# Films with (110) faces: minimum direct gap and ionisation energy

14 films with (110) faces were calculated with PBE0@PBE in GPAW 26.7.0. The table gives their minimum direct gap and ionisation energy. Structures were relaxed beforehand with PBEsol.

| crystal | crystal structure | film | minimum direct gap (eV) | ionisation energy (eV) |
|---|---|---|---|---|
| BN(110) | zinc blende | 5.1 Å | 5.56 | 7.8 |
| ZrHfO4(110) | I4_1/a | 5.4 Å | 5.49 | 6.8 |
| SnSiO4(110) | C222_1 | 5.1 Å | 5.42 | 10.0 |
| NaC(110) | I4_1/acd | 7.1 Å | 5.35 | 6.3 |
| Rb4HCl3(110) | P4/mmm | 6.5 Å | 4.64 | 5.1 |
| SiC(110) | zinc blende | 6.2 Å, H-capped | 4.08 | 6.2 |
| GaN(110) | zinc blende | 9.6 Å | 3.51 | 7.0 |
| BAs(110) | zinc blende | 10.1 Å | 3.12 | 5.8 |
| GaAgSe2(110) | I-42d | 6.3 Å | 2.94 | 6.8 |
| AlP(110) | zinc blende | 17.4 Å | 2.94 | 6.5 |
| SiGe(110) | zinc blende | 5.9 Å, H-capped | 2.82 | 5.4 |
| Pb2SeS(110) | P4/mmm | 6.0 Å | 2.64 | 5.1 |
| BaPbTe2(110) | – | 10 Å, Pb at the surface | 2.00 | 6.0 |
| Pb3Te2Se(110) | I4/mmm | 9.5 Å | 1.72 | 5.0 |

As a rule, the entries with higher ionisation energies also show larger minimum direct gaps. Compare GaAgSe2(110) with Rb4HCl3(110): ionisation energy 6.8 eV and 5.1 eV, minimum direct gap 2.94 eV and 4.64 eV. Here the higher ionisation energy comes with the smaller minimum direct gap. 3 entries contain lead. Their minimum direct gap averages 2.12 eV, compared with 4.17 eV for the others. Similar ionisation energy does not mean similar minimum direct gap: Rb4HCl3(110) and Pb3Te2Se(110) have 5.1 eV and 5.0 eV, yet 4.64 eV and 1.72 eV.